The table below lists maximum atomic spin moment and density for 9 crystals of three elements. All values were calculated at the PBEsol level with VASP.

```
crystal    structure  max. spin moment of an atom (μB)  density (g/cm³)
TaAl2Co       I4/mmm                             0.395            8.545
Ti2Co12P7        P-6                             0.678            7.413
BaMo2O6        P-31m                             0.871            5.219
CoAu2Sn         P4mm                             1.115           14.412
LaFe3Si2      P6/mmm                             1.186            6.987
Fe3ReN         Pm-3m                             1.278           11.797
Nb2FeRu       P4/mmm                             1.537            9.649
HfFePb         P-62m                             1.644           13.290
Mn3TeO6           R3                             4.345            5.678
```

The maximum atomic spin moment and the density show no consistent trend with respect to each other here.